Calculated with PBEsol in Quantum ESPRESSO 7.5, the surface energy and band gap of 13 films that contain tellurium are collected in the table below.

| crystal | crystal structure | film | surface energy (J/m²) | band gap (eV) |
|---|---|---|---|---|
| Rh3Te4(001) | C2/m | 11.8 Å | 1.18 | 0.0 |
| RhTe2(100) | Pnnm | 8.1 Å | 1.03 | 0.0 |
| GeSnTe2(010) | Cm | 6.4 Å | 0.44 | 0.2 |
| GeTe(10-10) | NiAs type | 11.0 Å | 0.37 | 0.0 |
| RbMnTe2(100) | I-4m2 | 4.3 Å | 0.36 | 0.0 |
| CdPbTeSe(11-20) | R3m | 8.5 Å | 0.31 | 0.8 |
| MgCd4Te2Se3(11-20) | R3m | 8.8 Å | 0.30 | 1.5 |
| AlCuTe2(11-20) | P3m1 | 6.4 Å | 0.29 | 0.2 |
| Pb2TeS(11-20) | P3m1 | 4.3 Å | 0.24 | 1.1 |
| Pb4TeSe2S(100) | I4/mmm | 15.4 Å | 0.24 | 0.3 |
| Pb5Te4Se(110) | I4/mmm | 9.6 Å | 0.22 | 0.6 |
| Cd2HgTe2Se(11-20) | P3m1 | 9.0 Å | 0.22 | 1.0 |
| Zn2HgTe2Se(11-20) | P3m1 | 8.6 Å | 0.18 | 1.2 |

On average, the band gap is 1.1 eV for the 3 crystals that contain cadmium and 0.4 eV for the rest. In general, a larger band gap goes with a lower surface energy in this table. Compare MgCd4Te2Se3(11-20) and Pb5Te4Se(110). Although the band gap of MgCd4Te2Se3(11-20) is larger (1.5 eV against 0.6 eV), its surface energy (0.30 J/m²) is higher than the 0.22 J/m² of Pb5Te4Se(110).